## Films that contain silicon, calculated mean nearest-neighbour distance and surface energy

The table lists mean nearest-neighbour distance and surface energy for 8 films that contain silicon, calculated with MACE-MPA-0 in MACE.

```
crystal           crystal structure    film  mean nearest-neighbour distance (Å)  surface energy (J/m²)
HfPtSi2(010)                 Pmc2_1   6.8 Å                               2.5128                  2.243
TiTaSiGe(100)                  Pmmn   5.4 Å                               2.5925                  1.895
Ni6MoSi6(10-11)              P6/mmm   3.7 Å                               2.2567                  1.757
Ni3Pd2PtSi3(010)               Amm2  21.0 Å                               2.3557                  1.657
Si6GeC(010)                      Cm   9.1 Å                               2.1272                  1.029
NbGaSi2(001)                   P2_1  10.0 Å                               2.4867                  0.859
SiGePbC(11-20)                 P3m1   5.7 Å                               2.0721                  0.711
Si2GeC(11-20)                  P3m1   8.5 Å                               2.0183                  0.656
```

The largest mean nearest-neighbour distance belongs to TiTaSiGe(100) (2.5925 Å), the smallest to Si2GeC(11-20) (2.0183 Å). Crystals with a larger mean nearest-neighbour distance mostly have a higher surface energy as well. NbGaSi2(001) and Ni6MoSi6(10-11) break the pattern. The mean nearest-neighbour distance of NbGaSi2(001) is larger (2.4867 Å against 2.2567 Å), but its surface energy is lower (0.859 J/m² against 1.757 J/m²).